Calculated volume per atom and formation energy of crystals that contain aluminium

Below are volume per atom and formation energy for 12 crystals that contain aluminium, as obtained from calculations with PBEsol in Quantum ESPRESSO. Mean atomic masses are derived from the formulas, not from the calculations.

```
crystal,volume per atom (Å³),mean atomic mass (u),formation energy (eV/atom)
Al2Ga2Sb3N (P-4m2),23.6,71.59,0.1007
NbAlTlAs2 (P-4m2),23.5,94.82,-0.0511
Al4As2PN (P-42m),18.4,37.84,-0.5244
LaAl4Co (Pmma),17.7,50.96,-0.5164
TaAlCo (Cmmm),13.9,88.95,-0.1893
La2AlBiO6 (Fm-3m),13.6,60.98,-2.4998
Al2Co2Ag (R-3m),13.3,55.94,-0.0164
ScAl2InN4 (P-42m),12.5,33.72,-1.1137
AlIn2Cu3O6 (P-3m1),12.3,45.27,-1.4098
Al3O4 (Fd-3m),9.8,20.71,-2.6222
ScAl2GaO6 (Pmma),9.4,26.46,-2.8229
TaAl2B6 (R-3m),8.7,33.31,-0.2519
```

The volume per atom ranges from 8.7 Å³ for TaAl2B6 to 23.6 Å³ for Al2Ga2Sb3N. Mean atomic mass and volume per atom tend to move together here. Crystals with a higher mean atomic mass mostly show a larger volume per atom. The tendency does not hold for La2AlBiO6 compared with Al4As2PN. With mean atomic mass values of 60.98 u and 37.84 u, their volumes per atom are 13.6 Å³ and 18.4 Å³, so the volume per atom of La2AlBiO6 is smaller. Likewise, TaAl2B6 has a higher mean atomic mass than Al3O4 (33.31 u against 20.71 u) and yet a volume per atom that is smaller (8.7 Å³ against 9.8 Å³). Separating the 4 crystals that contain oxygen from the others gives mean volumes per atom of 11.3 Å³ and 16.4 Å³, respectively.